Degree of spin polarisation near the Fermi level, maximum atomic spin moment and density of states near the Fermi level of selected crystals that contain nickel

Calculated values of degree of spin polarisation near the Fermi level, maximum atomic spin moment and density of states near the Fermi level are tabulated for 16 crystals that contain nickel. The method is LAK and the program VASP. The crystal structures had previously been relaxed with PBE. The mean atomic mass column is obtained from the formula, not from the calculations.

| crystal | degree of spin polarisation (%) | mean atomic mass (u) | max. spin moment of an atom (μB) | DOS within 0.2 eV of the Fermi level (states/eV per atom) |
|---|---|---|---|---|
| NiPd (WC type) | 76.4 | 83 | 1.025 | 1.0 |
| Ni3Ag (Fm-3m) | 72.2 | 71 | 0.842 | 1.0 |
| FeNiAu2 (P4/mmm) | 72.8 | 127 | 3.388 | 0.9 |
| VNi3N (Pm-3m) | 21.0 | 48 | 2.222 | 0.9 |
| NiPd (P3m1) | 71.1 | 83 | 1.154 | 0.9 |
| FeNi2 (cubic Laves) | 65.5 | 58 | 3.317 | 0.7 |
| FeNiPdPt (Cmmm) | 57.1 | 104 | 3.364 | 0.7 |
| FeNi2Pt (Pmmm) | 61.1 | 92 | 3.255 | 0.7 |
| FeCo2Ni (P4/mmm) | 61.2 | 58 | 3.047 | 0.7 |
| FeNiPt (Imm2) | 53.6 | 103 | 3.294 | 0.6 |
| NiCu (P3m1) | 46.9 | 61 | 0.917 | 0.5 |
| MnGaNiAg (P4mm) | 31.3 | 73 | 3.849 | 0.5 |
| FeNiPt2 (P4/mmm) | 45.0 | 126 | 3.529 | 0.5 |
| MnAl4CoNi4 (P4mm) | 4.4 | 46 | 3.586 | 0.4 |
| MnFeNi5Pt (Pmmm) | 19.7 | 75 | 3.790 | 0.4 |
| Y2NiSiO6 (P4/mmm) | 11.3 | 36 | 1.675 | 0.1 |

On the whole, the degree of spin polarisation near the Fermi level is higher where the density of states near the Fermi level is higher. VNi3N and FeNiPt go against this: VNi3N has the higher density of states near the Fermi level (0.9 states/eV per atom against 0.6 states/eV per atom), yet its degree of spin polarisation near the Fermi level is lower (21.0 % against 53.6 %). For the 3 crystals that contain manganese, the mean degree of spin polarisation near the Fermi level is 18.5 %. The remaining crystals give 55.0 %. The extremes of degree of spin polarisation near the Fermi level are NiPd (WC type) with 76.4 % and MnAl4CoNi4 with 4.4 %.